## A look at films with (010) faces through their density of states near the Fermi level, surface energy, maximum atomic spin moment and mean nearest-neighbour distance

What follows is a table of 13 films with (010) faces. For each, the density of states near the Fermi level, surface energy, maximum atomic spin moment and mean nearest-neighbour distance come from calculations with PBEsol, carried out in the unnamed plane-wave code.

| crystal | crystal structure | film | DOS within 0.2 eV of the Fermi level (states/eV per atom) | surface energy (J/m²) | max. spin moment of an atom (μB) | mean nearest-neighbour distance (Å) |
|---|---|---|---|---|---|---|
| CuWO4(010) | P2/c | 5.5 Å | 0.2 | 0.321 | 0.562 | 1.86 |
| Nb2VWO8(010) | Cmm2 | 3.4 Å | 0.4 | 1.114 | 1.769 | 1.94 |
| Ti3CrN4(010) | C2/m | 7.4 Å | 0.5 | 2.778 | 1.472 | 1.98 |
| CrW2MoN4(010) | Cm | 7.1 Å | 0.6 | 2.362 | 1.178 | 2.04 |
| Sr3Fe2O5(010) | Immm | 3.8 Å | 0.3 | 0.979 | 2.960 | 2.06 |
| Zr4CrN5(010) | Immm | 6.8 Å | 0.3 | 1.481 | 2.484 | 2.18 |
| MnFeP2(010) | Pmn2_1 | 5.2 Å | 0.9 | 2.867 | 2.158 | 2.25 |
| FeCo(010) | Imma | 4.0 Å | 0.9 | 2.634 | 2.729 | 2.33 |
| Fe5CoNi2(010) | Cmm2 | 3.8 Å | 1.2 | 2.642 | 2.809 | 2.36 |
| Co2CuAg(010) | Cm | 3.9 Å | 1.0 | 1.915 | 1.835 | 2.37 |
| Fe5Ni(010) | Cmmm | 3.9 Å | 1.2 | 2.713 | 2.701 | 2.38 |
| FeCoNi(010) | Imm2 | 3.5 Å | 1.5 | 2.813 | 2.749 | 2.38 |
| Fe3CoNiPd(010) | Amm2 | 7.3 Å | 1.0 | 2.524 | 2.936 | 2.44 |

There is a general tendency in the table for a larger maximum atomic spin moment to go along with a larger mean nearest-neighbour distance. One exception is Sr3Fe2O5(010). Its maximum atomic spin moment of 2.960 μB is larger than the 1.835 μB of Co2CuAg(010), but its mean nearest-neighbour distance, at 2.06 Å, is smaller than that of Co2CuAg(010), at 2.37 Å. No crystal here exceeds Sr3Fe2O5(010) in maximum atomic spin moment, which reaches 2.960 μB, and none falls below CuWO4(010), at 0.562 μB. Of the crystals in the table, 3 contain tungsten. Their mean maximum atomic spin moment is 1.170 μB, against 2.483 μB for the others.